Computed elastic constant C11, shear modulus and density of crystals of four elements

This table collects calculated elastic constant C11, shear modulus and density for 10 crystals of four elements. The method throughout is r2SCAN+D3(BJ), and the program is the unnamed code.

<table>
<tr><th>crystal</th><th>structure</th><th>C11 (GPa)</th><th>shear modulus (GPa)</th><th>density (g/cm³)</th></tr>
<tr><td>YScInN3</td><td>P3m1</td><td>369.2</td><td>114</td><td>6.3</td></tr>
<tr><td>Al3Ga2InN6</td><td>P31m</td><td>353.1</td><td>108</td><td>5.1</td></tr>
<tr><td>Ba2TiSiO6</td><td>Fm-3m</td><td>311.4</td><td>130</td><td>6.4</td></tr>
<tr><td>Ba2TaAlO6</td><td>Fm-3m</td><td>280.1</td><td>109</td><td>7.6</td></tr>
<tr><td>ScGaAu2O4</td><td>P-3m1</td><td>233.2</td><td>50</td><td>9.3</td></tr>
<tr><td>ScInCu2O4</td><td>P-3m1</td><td>209.8</td><td>44</td><td>5.6</td></tr>
<tr><td>GaInCu2O4</td><td>P-3m1</td><td>205.8</td><td>47</td><td>6.4</td></tr>
<tr><td>AlInAsP</td><td>P3m1</td><td>126.2</td><td>38</td><td>4.3</td></tr>
<tr><td>ScGaAu2S4</td><td>P-3m1</td><td>95.8</td><td>22</td><td>6.3</td></tr>
<tr><td>ScGaAu2Se4</td><td>P-3m1</td><td>74.8</td><td>15</td><td>7.0</td></tr>
</table>

No clear connection between the density and the shear modulus can be seen in these data.